# Density of states near the Fermi level and mean nearest-neighbour distance of films that contain ruthenium

The table lists the density of states near the Fermi level and mean nearest-neighbour distance of 11 films that contain ruthenium. All values were calculated with PBEsol in VASP 6.6.1.

\begin{tabular}{lrrrr}
\hline
crystal & crystal structure & film & DOS within 0.2 eV of the Fermi level (states/eV per atom) & mean nearest-neighbour distance (Å) \\
\hline
Al4CuRu(11-20) & R-3m & 4.1 Å & 0.7 & 2.437 \\
VRuSi(110) & half-Heusler & 6.0 Å & 1.3 & 2.385 \\
RhRu5(100) & C2/m & 6.5 Å & 1.0 & 2.604 \\
Co2Ru(100) & – & 9 Å, Co at the surface & 1.3 & 2.408 \\
Ni7RuSi4(100) & C2/m & 15.2 Å & 0.5 & 2.303 \\
HfRu(110) & CsCl type & 18.1 Å & 0.4 & 2.727 \\
RuO2(100) & rutile & 8.9 Å & 0.6 & 1.911 \\
NiRuSi4(101) & P4/mmm & 9.5 Å & 0.5 & 2.329 \\
IrRu2Ge3(111) & – & 14 Å, Ir at the surface & 0.9 & 2.479 \\
Ba2RuO4(001) & I4/mmm & 6.7 Å & 0.6 & 2.215 \\
Ru3W(0001) & P6\_3/mmc & 4.3 Å & 1.1 & 2.507 \\
\hline
\end{tabular}

The mean nearest-neighbour distance hardly separates Al4CuRu(11-20) (2.437 Å) from Co2Ru(100) (2.408 Å). The density of states near the Fermi level does, with 0.7 states/eV per atom against 1.3 states/eV per atom. In this set, the density of states near the Fermi level does not follow the mean nearest-neighbour distance in any clear way.